Volume per atom, lattice parameter c and Fermi velocity of crystals of space group P2/m

This section looks at 12 crystals of space group P2/m. For each of them, the volume per atom, lattice parameter c and Fermi velocity were calculated with PBEsol, using VASP 6.6.1.

```
crystal	volume per atom (Å³)	c (Å)	mean Fermi velocity (×10⁵ m/s)
MnFeCoNi	10.354	4.245	2.36
Fe2NiRu	11.441	4.395	2.48
Co2AgPd	13.191	4.605	2.77
FeCo2Pt	12.015	4.433	2.96
CoNiPt2	13.036	4.639	2.98
FeCo2Ni	10.582	4.271	2.98
FeCo2Pd	11.839	4.420	3.03
AgAuRh2	15.038	4.833	3.21
Ti2MnMo	14.064	5.061	3.44
NiIrRu2	12.922	4.563	3.87
TiNbMo2	15.866	5.252	3.90
ZrCrMo2	15.549	5.174	4.70
```

Of the crystals in the table, ZrCrMo2 has the highest Fermi velocity, at 4.70 ×10⁵ m/s, and MnFeCoNi has the lowest Fermi velocity, at 2.36 ×10⁵ m/s. The lattice parameter c and the Fermi velocity seem to follow each other: in most cases, a crystal with a larger lattice parameter c also has a higher Fermi velocity. Co2AgPd departs from this tendency: its lattice parameter c is larger than that of FeCo2Pd (4.605 Å against 4.420 Å), yet its Fermi velocity is lower (2.77 ×10⁵ m/s against 3.03 ×10⁵ m/s).